**Table of net spin moment per atom, formation energy and volume per atom for crystals that contain sodium**

We calculate the net spin moment per atom, formation energy and volume per atom of 16 crystals that contain sodium with PBE+U, using VASP 6.6.1, and collect the results in the table below. The formula alone fixes the mean atomic mass, so this column does not come from the calculations.

| crystal | mean atomic mass (u) | net moment per atom (μB) | formation energy (eV/atom) | volume per atom (Å³) |
|---|---|---|---|---|
| Na2MnCoF7 (Imma) | 26.62 | 0.64 | −2.763 | 13.36 |
| NaMn2Rh3O8 (R3m) | 40.68 | 0.57 | −1.565 | 11.95 |
| Na2MgFeF7 (Imma) | 23.56 | 0.46 | −3.151 | 13.02 |
| Rb3NaCo2F8 (P-3m1) | 39.23 | 0.43 | −2.700 | 18.73 |
| Rb3NaNi2F8 (P-3m1) | 39.20 | 0.29 | −2.635 | 18.26 |
| Na2Li2V5O12 (P-3) | 24.12 | 0.24 | −2.378 | 10.77 |
| NaBe3NiF9 (P-6c2) | 19.98 | 0.14 | −3.233 | 12.36 |
| Na2VGeO5 (P4/nmm) | 27.73 | 0.11 | −2.276 | 13.05 |
| NaNiSn3O8 (Cm) | 43.52 | 0.08 | −1.817 | 13.50 |
| Cs2NaNi3F12 (C2/m) | 38.49 | 0.06 | −2.369 | 15.66 |
| NaFeSn3O8 (Cm) | 43.30 | 0.00 | −1.985 | 13.84 |
| NaNi2F6 (P4_2nm) | 28.26 | 0.00 | −2.312 | 12.06 |
| Na4Tl2Fe3O6 (C2/c) | 50.95 | 0.00 | −1.261 | 15.95 |
| Na3Li2CoO4 (Pmn2_1) | 20.58 | 0.00 | −1.683 | 11.96 |
| Na2Ni2O3 (P2_1/c) | 30.19 | 0.00 | −1.280 | 12.91 |
| Na5NiO4 (Pmn2_1) | 23.76 | 0.00 | −1.434 | 14.18 |

Split the table into the 3 crystals that contain cobalt and the rest. The mean net spin moment per atom is 0.36 μB in the first group and 0.15 μB in the second. Sort the table by net spin moment per atom, and the formation energy mostly decreases along it. The tendency breaks for NaMn2Rh3O8 and Cs2NaNi3F12. With 0.57 μB against 0.06 μB, the net spin moment per atom of NaMn2Rh3O8 is larger, yet its formation energy (−1.565 eV/atom) is higher than that of Cs2NaNi3F12 (−2.369 eV/atom). Rb3NaCo2F8 and NaBe3NiF9 also break the trend: Rb3NaCo2F8 has the larger net spin moment per atom (0.43 μB against 0.14 μB), yet its formation energy is higher (−2.700 eV/atom against −3.233 eV/atom).